For 16 crystals that contain cadmium, the mean nearest-neighbour distance, effective electron mass and effective hole mass were calculated with PBE+D3(BJ) using VASP, and the results are collected in the table below. Unlike the other columns, the mean atomic mass requires no calculation, as it is fixed by the formula.

```
crystal	structure	mean atomic mass (u)	mean nearest-neighbour distance (Å)	electron mass (mₑ)	hole mass (mₑ)
CdMoTeO6	P-42_1m	48.0	1.88	1.608	1.85
Zn3CdSn2O6	Pmm2	53.5	2.03	1.575	0.62
MgCd2Sn3O6	P4mm	58.4	2.18	1.216	0.92
CdSn3O4	P4mm	66.6	2.21	0.925	0.95
CdSe4S	Pmn2_1	76.7	2.37	0.892	0.39
CdSnO2	P4/nmm	65.8	2.24	0.590	0.80
ZnCdSn2O4	P4mm	59.9	2.16	0.460	0.68
Rb2CdI3Cl	Immm	99.9	3.06	0.435	1.37
MgCdBr2Cl2	Cm	61.2	2.60	0.382	1.14
CdHgBr4	P-4m2	105.4	2.65	0.290	0.76
CdHg3I8	P-42m	144.1	2.83	0.199	0.48
ZnBe2CdSe4	Cm	64.0	2.30	0.169	0.37
MgCdTe2	R3m	98.0	2.79	0.146	0.37
MgCd3Se2S2	Amm2	72.9	2.53	0.129	0.31
MgZn2CdTe4	P-4m2	97.2	2.69	0.104	0.23
Cd8Se3S5	P3m1	81.0	2.56	0.094	0.33
```

Sorting the table by effective electron mass shows the effective hole mass generally increasing as well, with some exceptions. Zn3CdSn2O6 and Rb2CdI3Cl go against this tendency. Zn3CdSn2O6 has the larger effective electron mass (1.575 mₑ against 0.435 mₑ), yet its effective hole mass is smaller (0.62 mₑ against 1.37 mₑ). At 1.608 mₑ, the effective electron mass of CdMoTeO6 is the largest in the set. At the other end, Cd8Se3S5 has an effective electron mass of 0.094 mₑ. The mean effective electron mass is 1.062 mₑ among the 6 crystals that contain oxygen and 0.284 mₑ among the rest.

Whether each of these crystals can be made is not something this type of calculation can establish, and some exist only on paper.